## Results for films with (110) faces that contain selenium: band gap, ionisation energy, surface energy and electron affinity

For 9 films with (110) faces that contain selenium we calculated band gap, ionisation energy, surface energy and electron affinity with PBE, using VASP, and collected the results in the table.

```
crystal        crystal structure    film  band gap (eV)  ionisation energy (eV)  surface energy (J/m²)  electron affinity (eV)
BaSe(110)              rock salt  18.9 Å           1.67                     3.9                   0.59                    2.24
Pb5Se3S2(110)               C2/m   8.2 Å           1.06                     4.7                   0.31                    3.62
Li2Se(110)          antifluorite  17.0 Å           3.14                     5.3                   0.43                    2.13
ZrSnSe4(110)                Imma   5.4 Å           0.73                     5.6                   0.22                    4.92
ZnSe(110)            zinc blende  14.2 Å           1.58                     5.7                   0.31                    4.10
SnSeS(110)                  Imma  13.5 Å           0.48                     5.8                   0.24                    5.35
ZnBeSe2(110)               I-42d   7.8 Å           2.66                     5.9                   0.38                    3.25
GaAgSe2(110)               I-42d   4.3 Å           2.16                     6.0                   0.21                    3.84
SnSe2(110)                 I-42d  13.4 Å           1.16                     6.1                   0.41                    4.95
```

Of all entries, Li2Se(110) has the largest band gap (3.14 eV) and SnSeS(110) the smallest band gap (0.48 eV). Crystals with a larger band gap mostly have a smaller electron affinity. The tendency does not hold for ZnSe(110) and Pb5Se3S2(110). The band gap of ZnSe(110) is larger, at 1.58 eV against 1.06 eV, but its electron affinity is larger: 4.10 eV against 3.62 eV. The 3 crystals that contain tin have a mean band gap of 0.79 eV. The others average 2.04 eV.